For 12 sheets that contain hafnium, the table reports the mean nearest-neighbour distance, ionisation energy and band gap. These are calculated values: SIESTA 5.4.2 was used with LDA throughout.

```
crystal            form  mean nearest-neighbour distance (Å)  ionisation energy (eV)  band gap (eV)
ZrHfSe4        2 layers                                2.647                     5.6            0.3
HfSe2          3 layers                                2.640                     5.5            0.3
Hf3TeSeS4  single layer                                2.553                     5.7            0.5
HfSn2S6    single layer                                2.547                     6.7            0.8
ZrHfS4         4 layers                                2.516                     6.4            0.7
ZrHf2S6    single layer                                2.513                     6.4            0.9
HfS2           4 layers                                2.512                     6.4            0.8
Hf2SnS6    single layer                                2.496                     6.6            0.9
Hf2TiS6    single layer                                2.451                     6.2            0.4
HfBrN          3 layers                                2.342                     6.2            1.7
HfS3           2 layers                                2.333                     5.9            0.8
HfSnO3         2 layers                                2.080                     5.0            2.3
```

In most cases, a crystal whose mean nearest-neighbour distance is larger has a band gap that is smaller, although there are exceptions. Compare HfSn2S6 with Hf2TiS6. Although HfSn2S6 has the larger mean nearest-neighbour distance (2.547 Å, against 2.451 Å for Hf2TiS6), its band gap of 0.8 eV is larger than the 0.4 eV of Hf2TiS6. Likewise, ZrHf2S6 has a larger mean nearest-neighbour distance than HfS3 (2.513 Å and 2.333 Å), yet the band gap of ZrHf2S6 (0.9 eV) is larger than the band gap of HfS3 (0.8 eV). If the table is split into the 3 crystals that contain selenium and the rest, the mean band gap is 0.4 eV for the first group and 1.0 eV for the second. With a mean nearest-neighbour distance of 2.342 Å for HfBrN and 2.333 Å for HfS3, the two are close in this respect. Their band gap, however, differs clearly, at 1.7 eV against 0.8 eV.